For 11 point defects in crystals that contain lead, the table gives the change in volume per atom, maximum gap near the Fermi level and maximum atomic spin moment. These values come from calculations with r2SCAN+rVV10, carried out in the unnamed code.

| crystal | crystal structure | defect | change in volume (%) | max. gap near the Fermi level (eV) | max. spin moment of an atom (μB) |
|---|---|---|---|---|---|
| PbS | rock salt | Ni-doped, cell of 32 atoms | -0.9 | 0.32 | 1.4 |
| PbSe | rock salt | Cr-doped, cell of 54 atoms | -1.3 | 0.39 | 3.8 |
| PbTe | rock salt | Nb-doped, cell of 32 atoms | -1.7 | 0.54 | 2.4 |
| PbTiO3 | P4mm | C-doped, cell of 30 atoms | 1.3 | 0.79 | 0.9 |
| SnPb3O4 | I4mm | Cu-doped, cell of 32 atoms | -0.5 | 1.15 | 0.6 |
| SnPb3O6 | R-3 | 16.7% In | -1.7 | 1.27 | 0.1 |
| PbO | Pbcm | Ag-doped, cell of 32 atoms | -0.5 | 1.63 | 0.3 |
| Ti3Pb2O8 | C2/m | Sb-doped, cell of 26 atoms | 0.5 | 1.75 | 0.3 |
| Ti3PbO7 | P2_1/m | Ag-doped, cell of 44 atoms | -0.6 | 1.75 | 0.4 |
| SnPb2I6 | P-3m1 | Te-doped, cell of 36 atoms | -1.1 | 2.05 | 0.3 |
| PbI2 | P3m1 | Te-doped, cell of 36 atoms | -1.0 | 2.23 | 0.3 |

On the whole, crystals with a larger maximum gap near the Fermi level have a smaller maximum atomic spin moment, though there are exceptions. Sb-doped Ti3Pb2O8 does not fit this tendency: its maximum gap near the Fermi level is larger than that of SnPb3O6 with 16.7% In (1.75 eV against 1.27 eV), yet its maximum atomic spin moment is larger (0.3 μB against 0.1 μB). Of all the crystals listed, Cr-doped PbSe has the largest maximum atomic spin moment (3.8 μB) and SnPb3O6 with 16.7% In the smallest (0.1 μB).